For 16 crystals of space group Cmcm, the bulk modulus and Young's modulus were calculated with r2SCAN using the unnamed plane-wave code, and the values are given below.

\begin{tabular}{lrr}
\hline
crystal & bulk modulus (GPa) & Young's modulus (GPa) \\
\hline
NiB & 277.2 & 320 \\
Al2SiO5 & 236.8 & 327 \\
ZnGe2O5 & 198.7 & 192 \\
MgGe2O5 & 187.8 & 214 \\
ZrAl2O5 & 170.8 & 202 \\
Hf3AlN & 162.7 & 265 \\
Zr2HfAlN & 150.5 & 243 \\
Zr3AlN & 145.6 & 239 \\
ThPt & 129.8 & 76 \\
ZrSi2 & 129.5 & 237 \\
ZrTiGe & 129.3 & 175 \\
MoO3 & 102.9 & 129 \\
Si & 84.5 & 130 \\
ThGa & 80.5 & 118 \\
ThAl & 72.3 & 101 \\
Li2In & 30.5 & 52 \\
\hline
\end{tabular}

The bulk modulus ranges from 30.5 GPa for Li2In to 277.2 GPa for NiB. Crystals with a higher bulk modulus tend to have a higher Young's modulus as well. An exception is found in ZnGe2O5 and Zr2HfAlN: the bulk modulus of ZnGe2O5 is higher (198.7 GPa against 150.5 GPa), yet its Young's modulus is lower (192 GPa against 243 GPa). ThPt and Si also depart from the tendency. Although a higher bulk modulus is obtained for ThPt (129.8 GPa, compared with 84.5 GPa for Si), its Young's modulus of 76 GPa is lower than the 130 GPa found for Si. The bulk modulus is nearly the same for ThPt (129.8 GPa) and ZrSi2 (129.5 GPa), but the Young's modulus differs clearly: 76 GPa against 237 GPa. Among the crystals, 3 contain thorium. Their mean bulk modulus is 94.2 GPa, against 154.4 GPa for the remainder.